Table of crystals of space group Cm that contain phosphorus with effective hole mass, band gap, effective electron mass and mean nearest-neighbour distance

8 crystals of space group Cm that contain phosphorus, each with its effective hole mass, band gap, effective electron mass and mean nearest-neighbour distance. The numbers come from my PBE calculations in VASP.

| crystal | hole mass (mₑ) | band gap (eV) | electron mass (mₑ) | mean nearest-neighbour distance (Å) |
|---|---|---|---|---|
| Ga8SbAsP6 | 0.2 | 0.365 | 0.07 | 2.4023 |
| Ga5AsP4 | 0.2 | 1.228 | 0.08 | 2.3921 |
| Al4Ga2InAs6P | 0.2 | 0.938 | 0.07 | 2.4678 |
| Al3GaSbAs2P | 0.2 | 0.546 | 0.11 | 2.4715 |
| Al6Sb5P | 0.2 | 0.972 | 0.12 | 2.5671 |
| Al3In2As3P2 | 0.2 | 1.091 | 0.09 | 2.4521 |
| Al4Sb2AsP | 0.2 | 0.942 | 0.36 | 2.4980 |
| Al8In2SbAs4P5 | 0.4 | 0.850 | 0.35 | 2.4407 |

- The band gap is largest for Ga5AsP4, with 1.228 eV, and smallest for Ga8SbAsP6, with 0.365 eV.
- I find no clear relation between the effective hole mass and the band gap in this table.
- Averaged over the 5 crystals that contain antimony, the band gap is 0.735 eV. For the others it is 1.086 eV.